The table lists surface energy and mean nearest-neighbour distance for 16 films with (10-11) faces, calculated with SevenNet-0 in SevenNet.

```
crystal,crystal structure,film,surface energy (J/m²),mean nearest-neighbour distance (Å)
TiB2(10-11),P6/mmm,10.1 Å,2.57,1.92
VB2(10-11),P6/mmm,11.7 Å,1.95,1.89
CaSi2(10-11),R-3m,19.4 Å,0.71,2.63
TaN(10-11),P-62m,9.7 Å,1.55,2.06
Sc2O3(10-11),P-3m1,10.3 Å,1.45,2.00
CaSnO3(10-11),R-3,4.5 Å,0.89,2.13
La2O3(10-11),P-3m1,8.9 Å,0.82,2.31
Hf2CN4(10-11),P-3m1,8.5 Å,0.82,1.71
BaCd2P2(10-11),P-3m1,6.9 Å,0.32,2.74
CaZn2Sb2(10-11),P-3m1,6.9 Å,0.27,2.75
Rh(10-11),hcp,6.2 Å,1.79,2.60
Gd2SeO2(10-11),P-3m1,6.0 Å,1.16,2.31
Al4Cd(10-11),R-3m,10.0 Å,0.49,2.79
AlCu4(10-11),R-3m,4.5 Å,1.35,2.47
In2O3(10-11),R-3c,4.6 Å,0.96,2.08
Bi(10-11),R-3m,15.1 Å,0.19,3.09
```

The largest mean nearest-neighbour distance in the table belongs to Bi(10-11) (3.09 Å), the smallest to Hf2CN4(10-11) (1.71 Å). On the whole, surface energy and mean nearest-neighbour distance move in opposite directions here: where the surface energy is higher, the mean nearest-neighbour distance is mostly smaller. The tendency does not hold for Rh(10-11) and Hf2CN4(10-11). Although the surface energy of Rh(10-11) is higher (1.79 J/m² compared with 0.82 J/m²), its mean nearest-neighbour distance of 2.60 Å is larger than the 1.71 Å of Hf2CN4(10-11).